Quantum ESPRESSO was used with PBEsol for all entries. The table holds density of states near the Fermi level, surface energy and work function. It covers 17 films with (010) faces.

```
crystal        crystal structure    film  DOS within 0.2 eV of the Fermi level (states/eV per atom)  surface energy (J/m²)  work function (eV)
Si4GeC(010)                 Imm2   7.2 Å                                                      0.236                    1.2                4.86
Ti2CN(010)                  C2/m   4.5 Å                                                      0.400                    3.6                3.80
Si2GeC(010)                   Cm   5.2 Å                                                      0.206                    1.0                4.67
CoNiSiGe(010)             Pmc2_1  11.7 Å                                                      0.358                    2.2                4.35
TcO2(010)                 P2_1/c   9.5 Å                                                      0.537                    1.8                5.59
CoNiB2(010)                 Amm2   8.6 Å                                                      0.504                    3.1                5.06
TiTaAl4(010)                Amm2   7.8 Å                                                      0.510                    2.0                4.41
ZrWSi(010)                  Ima2   6.2 Å                                                      1.165                    3.0                3.48
TiTaO4(010)                 Cmmm   6.7 Å                                                      0.382                    0.6                3.98
TiNiSi(010)                 Pnma   5.4 Å                                                      1.301                    2.8                4.60
TiPdSi2(010)              Pmc2_1  14.3 Å                                                      0.582                    1.6                4.72
ZrTiSi2(010)              Pmc2_1   5.1 Å                                                      1.178                    2.5                3.98
CuRuBC(010)                 Amm2   5.3 Å                                                      0.761                    2.0                5.08
NbW2Mo(010)                 Cmm2   9.0 Å                                                      0.777                    3.2                4.70
CuAuSn2(010)                Pnnm  14.6 Å                                                      0.403                    0.8                4.37
NbWSi4(010)               P2_1/m   9.1 Å                                                      0.561                    2.4                4.16
VW2CN2(010)                 Amm2   4.3 Å                                                      0.748                    3.2                4.40
```

- Compare the work function with the surface energy. No clear pattern appears.
- TcO2(010) has the largest work function in the table, at 5.59 eV. ZrWSi(010) has the smallest, at 3.48 eV.
- Compare CuAuSn2(010) with VW2CN2(010). The work function is almost equal, 4.37 eV against 4.40 eV. The surface energy is not: 0.8 J/m² against 3.2 J/m².